The table below gives the Fermi velocity, net spin moment per atom and degree of spin polarisation near the Fermi level of 9 crystals that contain manganese. All values come from WC calculations carried out in SIESTA. The geometries rest on PBEsol, with which we relax each crystal before the calculations reported here.

| crystal | structure | mean Fermi velocity (×10⁵ m/s) | net moment per atom (μB) | degree of spin polarisation (%) |
|---|---|---|---|---|
| MnS | wurtzite | 1.438 | 2.5 | 60.40 |
| Mn2FePt | F-43m | 1.831 | 1.9 | 42.14 |
| Mn2PtMo | F-43m | 2.484 | 1.2 | 9.39 |
| MnN | wurtzite | 2.805 | 0.6 | 39.50 |
| TiMnRh2 | Heusler | 3.784 | 1.2 | 17.50 |
| MnRh2Ge | Heusler | 3.905 | 1.2 | 12.58 |
| MnRh2Sn | Heusler | 4.221 | 1.2 | 11.04 |
| MnMo | Cmmm | 4.323 | 0.7 | 39.70 |
| MnAg2Sn | Heusler | 7.467 | 1.0 | 32.86 |

- Among these crystals, MnS has the largest net spin moment per atom, 2.5 μB, and MnN the smallest, 0.6 μB.
- The net spin moment per atom and the Fermi velocity largely run against each other: where the net spin moment per atom is larger, the Fermi velocity is usually lower.
- One exception concerns MnRh2Sn and MnN: MnRh2Sn has the larger net spin moment per atom, 1.2 μB compared with 0.6 μB, but its Fermi velocity, 4.221 ×10⁵ m/s, is higher than the 2.805 ×10⁵ m/s of MnN.